## Crystals that contain vanadium and their calculated Fermi velocity, volume per atom and formation energy

The following table presents calculated values of the Fermi velocity, volume per atom and formation energy for 7 crystals that contain vanadium. The calculations were performed in ABINIT with LDA.

| crystal | structure | mean Fermi velocity (×10⁵ m/s) | volume per atom (Å³) | formation energy (eV/atom) |
|---|---|---|---|---|
| VC | WC type | 2.663 | 8.8 | -0.1779 |
| VInFe2 | Heusler | 1.622 | 12.4 | 0.0063 |
| VC | P6_3/mmc | 3.672 | 10.1 | -0.3914 |
| VWSi | half-Heusler | 2.928 | 16.2 | 0.5657 |
| TiVC2 | P4/mmm | 4.490 | 9.1 | -0.7472 |
| ZrVC2 | P4/mmm | 4.086 | 10.6 | -0.5139 |
| VCdFe2 | Heusler | 1.821 | 12.3 | 0.2323 |

The formation energy ranges from -0.7472 eV/atom for TiVC2 to 0.5657 eV/atom for VWSi. On the whole, the formation energy is lower where the Fermi velocity is higher. Compared with VInFe2, VWSi has the higher Fermi velocity (2.928 ×10⁵ m/s against 1.622 ×10⁵ m/s) and nevertheless the higher formation energy (0.5657 eV/atom against 0.0063 eV/atom), contrary to the tendency.